Band gap and mean nearest-neighbour distance of crystals of space group P-4m2, a worked exercise

The table below lists the band gap and mean nearest-neighbour distance of 9 crystals of space group P-4m2, all calculated with LDA in ABINIT 10.8.3.

\begin{tabular}{lrr}
\hline
crystal & band gap (eV) & mean nearest-neighbour distance (Å) \\
\hline
AlBN2 & 3.0 & 1.68 \\
Zn2TeS & 0.9 & 2.40 \\
ScAlN2 & 2.0 & 1.95 \\
GaIn3As4 & 0.0 & 2.55 \\
GaInAs2 & 0.0 & 2.49 \\
YGaN2 & 0.4 & 2.04 \\
GaAlSb2 & 0.4 & 2.63 \\
Si7C & 0.0 & 2.19 \\
GaInSb2 & 0.0 & 2.68 \\
\hline
\end{tabular}

The largest mean nearest-neighbour distance in the table belongs to GaInSb2, at 2.68 Å, and the smallest to AlBN2, at 1.68 Å. The band gap and the mean nearest-neighbour distance broadly move in opposite directions: the crystals with a larger band gap are, for the most part, those with a smaller mean nearest-neighbour distance. Compare GaAlSb2 with Si7C: GaAlSb2 has the larger band gap, 0.4 eV as against 0.0 eV, and yet its mean nearest-neighbour distance (2.63 Å) is larger than that of Si7C (2.19 Å).